## Lattice parameter a, bulk modulus and Young's modulus across a set of crystals with the wurtzite structure

This table collects calculated values for 10 crystals with the wurtzite structure. The properties shown are lattice parameter a, bulk modulus and Young's modulus, and every value comes from PET-OMat-S calculations in UPET.

| crystal | a (Å) | bulk modulus (GPa) | Young's modulus (GPa) |
|---|---|---|---|
| FeSe | 3.90 | 33.9 | 10.50 |
| GaSb | 4.39 | 43.5 | 67.88 |
| GeSn | 4.39 | 44.6 | 67.04 |
| AlSb | 4.40 | 47.0 | 70.38 |
| GaAs | 4.06 | 57.8 | 93.27 |
| GaP | 3.89 | 76.9 | 117.80 |
| BSb | 3.72 | 99.3 | 194.42 |
| GaN | 3.22 | 171.4 | 286.43 |
| TaN | 3.17 | 237.0 | 30.39 |
| BN | 2.55 | 360.1 | 837.17 |

Among these crystals, the lattice parameter a is largest for AlSb, where it reaches 4.40 Å. It is smallest for BN, at 2.55 Å. As a rule, crystals with a higher bulk modulus have a smaller lattice parameter a, though the rule does not hold in every case.

AlSb does not follow this pattern. Its bulk modulus of 47.0 GPa is higher than the 33.9 GPa of FeSe, yet its lattice parameter a, 4.40 Å, is larger than that of FeSe (3.90 Å). Look at the series BSb 3.72 Å, AlSb 4.40 Å, GaSb 4.39 Å. The crystals share all elements but one, and that one moves down a group. The lattice parameter a changes along the way, but not always in the same direction.